For 6 crystals that contain boron, we compute the formation energy, minimum optical phonon frequency and maximum zone-centre phonon frequency without LO shift with PBEsol, using Quantum ESPRESSO, and collect the results in the table below. The mean atomic mass does not come from the calculations. It follows directly from the chemical formula.

```
crystal          formation energy (eV/atom)  mean atomic mass (u)  min. optical phonon at Γ (cm⁻¹)  max. phonon at Γ, no LO shift (cm⁻¹)
InB3Sb4 (P-43m)                        0.52                 79.29                            66.86                                522.60
VZn2BAs4 (I-4)                         0.10                 61.52                            53.12                                566.01
InBAsP (P3m1)                          0.15                 57.88                            62.10                                692.96
AlB4As4N (R3m)                        -0.24                 38.39                            82.71                                890.17
AlBP2 (P-4m2)                         -0.25                 24.93                           179.69                                667.16
B2PN (R3m)                            -0.35                 16.65                           289.72                                986.14
```

The formation energy ranges from -0.35 eV/atom for B2PN up to 0.52 eV/atom for InB3Sb4. As a rule, the table shows a higher mean atomic mass for crystals whose formation energy is higher. InBAsP does not follow this trend. Its formation energy is higher than that of VZn2BAs4 (0.15 eV/atom against 0.10 eV/atom), but its mean atomic mass is lower (57.88 u against 61.52 u). For the formation energy, we find a mean of -0.15 eV/atom among the 3 crystals that contain phosphorus and a mean of 0.13 eV/atom among the others.